For 7 point defects in crystals that contain gold, the maximum atomic spin moment and maximum shift of a host atom listed here come from calculations with PBE, carried out in VASP.

```
crystal   crystal structure                                      defect  max. spin moment of an atom (μB)  max. shift of a host atom (Å)
CrAuO2                 R-3m         Cr-on-Au antisite, cell of 28 atoms                              3.78                          0.072
CrAuS2                 R-3m                Au vacancy, cell of 27 atoms                              2.83                          0.086
MnAlAu2             Heusler         Au-on-Al antisite, cell of 32 atoms                              3.81                          0.109
KNa2AuO2               Pnnm                 K vacancy, cell of 23 atoms                              0.12                          0.155
AuAsO4                 C2/c                Au vacancy, cell of 35 atoms                              0.44                          0.535
CsAuBr3              I4/mmm  Au vacancy (4-fold site), cell of 29 atoms                              0.23                          0.586
Rb3AuO2                R-3c                Rb vacancy, cell of 23 atoms                              0.08                          0.685
```

At one end of the range stands the Au-on-Al antisite in MnAlAu2, whose maximum atomic spin moment of 3.81 μB is the largest here. At the other end is the Rb vacancy in Rb3AuO2, with 0.08 μB. In most cases, the crystals with the larger maximum shift of a host atom turn out to be the ones with the smaller maximum atomic spin moment. The trend does not always hold. The Au-on-Al antisite in MnAlAu2 has a larger maximum shift of a host atom than the Cr-on-Au antisite in CrAuO2 (0.109 Å against 0.072 Å), yet its maximum atomic spin moment is larger: 3.81 μB compared with 3.78 μB.